The table lists 9 crystals of space group R3 together with their volume per atom and elastic constant C13. All values were calculated with SevenNet-0 in SevenNet 0.13.0.

| crystal | volume per atom (Å³) | C13 (GPa) |
|---|---|---|
| CsTlPb2F6 | 22.549 | 21.25 |
| KLiNb2O6 | 13.152 | 25.24 |
| LuScAlInO6 | 12.835 | 64.21 |
| K2Li2Ta3NbO12 | 12.816 | 40.25 |
| MgCdSn2O6 | 12.523 | 82.00 |
| ScAlSnPbO6 | 12.370 | 76.24 |
| ZrTiMn2O6 | 11.924 | 89.54 |
| Cu2GeSnO6 | 11.181 | 64.85 |
| V3AlO6 | 10.266 | 136.32 |

A tendency appears when we sort by the volume per atom. As the volume per atom becomes larger, the elastic constant C13 mostly becomes lower. An exception to the trend: MgCdSn2O6 has a larger volume per atom than Cu2GeSnO6 (12.523 Å³ against 11.181 Å³), but a higher elastic constant C13 (82.00 GPa against 64.85 GPa). The elastic constant C13 ranges from 21.25 GPa for CsTlPb2F6 to 136.32 GPa for V3AlO6. So V3AlO6 has the highest value, and CsTlPb2F6 has the lowest.